Computed mean nearest-neighbour distance and density for crystals that contain mercury

Using PBEsol+D3(BJ) as implemented in VASP, we computed the mean nearest-neighbour distance and density of 7 crystals that contain mercury. The table below summarizes these values.

| crystal | structure | mean nearest-neighbour distance (Å) | density (g/cm³) |
|---|---|---|---|
| Hg2TeSe | R3m | 2.669 | 8.22 |
| HgSe | wurtzite | 2.631 | 8.25 |
| Hg3Te2Se | I-4m2 | 2.718 | 8.21 |
| MgCdHgTe3 | P3m1 | 2.766 | 6.07 |
| Hg5TeSe4 | I-4m2 | 2.653 | 8.25 |
| Hg3PbTe4 | P-43m | 2.840 | 7.56 |
| MgCdHgSe3 | P3m1 | 2.582 | 5.90 |

No clear connection between the density and the mean nearest-neighbour distance emerges from these values.